### Calculated lattice parameter c, band gap and density for a set of crystals of space group P3m1 that contain hydrogen

Here are the calculated lattice parameter c, band gap and density for 9 crystals of space group P3m1 that contain hydrogen, obtained with PBE in CP2K 2026.2.

```
crystal   c (Å)  band gap (eV)  density (g/cm³)
GaCdGeH  5.4074          0.000              5.6
BaGaGeH  5.3236          0.000              5.2
SrGaGeH  5.0669          0.307              4.8
SrGaSiH  5.0099          0.574              4.0
SrAlGeH  5.0044          0.661              3.9
SrAlSiH  4.9576          0.724              3.1
AlGePbH  4.9389          0.000              6.6
CaGaGeH  4.8328          0.443              4.2
KLaZnH6  4.2671          1.430              4.1
```

Crystals with a larger band gap mostly have a lower density, though not without exceptions. Not every pair follows the tendency. KLaZnH6 has a larger band gap than SrAlGeH (1.430 eV against 0.661 eV), yet its density of 4.1 g/cm³ is higher than the 3.9 g/cm³ of SrAlGeH. The band gap decreases step by step along CaGaGeH 0.443 eV, SrGaGeH 0.307 eV, BaGaGeH 0.000 eV, where only one element moves down a group. Averaged over the 6 crystals that contain germanium, the band gap is 0.235 eV, against 0.909 eV for the rest. Some of these crystals exist only on paper, and calculations like these do not tell whether all of them can be made.